**Results for point defects in crystals that contain thorium: defect formation energy, maximum shift of a host atom and outward shift of the neighbours**

Listed below are 10 point defects in crystals that contain thorium with their defect formation energy, maximum shift of a host atom and outward shift of the neighbours. All values were calculated with PET-OMat-S in UPET 0.3.1.

<table>
<tr><th>crystal</th><th>crystal structure</th><th>defect</th><th>defect formation energy (eV)</th><th>max. shift of a host atom (Å)</th><th>mean outward shift of neighbours (Å)</th></tr>
<tr><td>Th2CeO6</td><td>Immm</td><td>Th vacancy, cell of 35 atoms</td><td>17.686</td><td>0.16</td><td>0.15</td></tr>
<tr><td>Th2Ni17</td><td>P6_3/mmc</td><td>Th vacancy (20-fold site), cell of 37 atoms</td><td>5.792</td><td>0.04</td><td>−0.02</td></tr>
<tr><td>ThAl2Au2</td><td>P4/nmm</td><td>Th vacancy, cell of 29 atoms</td><td>3.536</td><td>0.06</td><td>0.00</td></tr>
<tr><td>ThRu2</td><td>I4_1/amd</td><td>Ru-on-Th antisite, +1% biaxial strain in the (001) plane, cell of 24 atoms</td><td>2.746</td><td>0.26</td><td>−0.11</td></tr>
<tr><td>ThCr4Al8</td><td>I4/mmm</td><td>Al vacancy (12-fold site), cell of 25 atoms</td><td>2.367</td><td>0.10</td><td>−0.02</td></tr>
<tr><td>ThSbTe</td><td>P4/nmm</td><td>Sb vacancy, cell of 23 atoms</td><td>1.386</td><td>0.22</td><td>−0.08</td></tr>
<tr><td>ThAl4C4</td><td>I4/m</td><td>C vacancy, cell of 26 atoms</td><td>1.026</td><td>0.17</td><td>0.07</td></tr>
<tr><td>ThLuAl6</td><td>P-6m2</td><td>Lu-on-Al antisite (12-fold site), cell of 24 atoms</td><td>0.899</td><td>0.24</td><td>0.03</td></tr>
<tr><td>ThRh3</td><td>Cu3Au type</td><td>Th-on-Rh antisite, cell of 32 atoms</td><td>−0.198</td><td>0.22</td><td>0.07</td></tr>
<tr><td>ThNi2</td><td>cubic Laves</td><td>Th vacancy, cell of 23 atoms</td><td>−1.464</td><td>0.72</td><td>−0.09</td></tr>
</table>

The maximum shift of a host atom ranges from 0.04 Å for the Th vacancy in Th2Ni17 to 0.72 Å for the Th vacancy in ThNi2. A tendency can be seen for the maximum shift of a host atom to be smaller where the defect formation energy is higher. Against this tendency, the Ru-on-Th antisite in ThRu2 has a higher defect formation energy than the C vacancy in ThAl4C4 (2.746 eV against 1.026 eV) and still a larger maximum shift of a host atom (0.26 Å against 0.17 Å).

All defects are neutral, and the energies given are for atoms exchanged with the pure elements.